# Crystals that contain oxygen: density and band gap

The table below lists the density and band gap of 8 crystals that contain oxygen, all calculated with r2SCAN in the unnamed plane-wave code.

```
crystal,structure,density (g/cm³),band gap (eV)
Zr3TiO8,P4/mmm,5.89,1.8
HfO,P-62m,12.98,0.0
K3W4O12,Im-3m,7.36,0.0
ZrTiSi2O8,I-4,4.78,2.8
SiSn6O8,F-43m,5.19,1.8
NbWO4,Cmmm,8.27,0.0
ScAlO3,P4/mbm,4.26,2.6
ZrTiV2O8,P1,4.84,0.2
```

The band gap and the density mostly move in opposite directions here, with a larger band gap usually meaning a lower density. The tendency does not hold for Zr3TiO8 and ZrTiV2O8. Although Zr3TiO8 has a larger band gap (1.8 eV against 0.2 eV), its density (5.89 g/cm³) is higher than that of ZrTiV2O8 (4.84 g/cm³).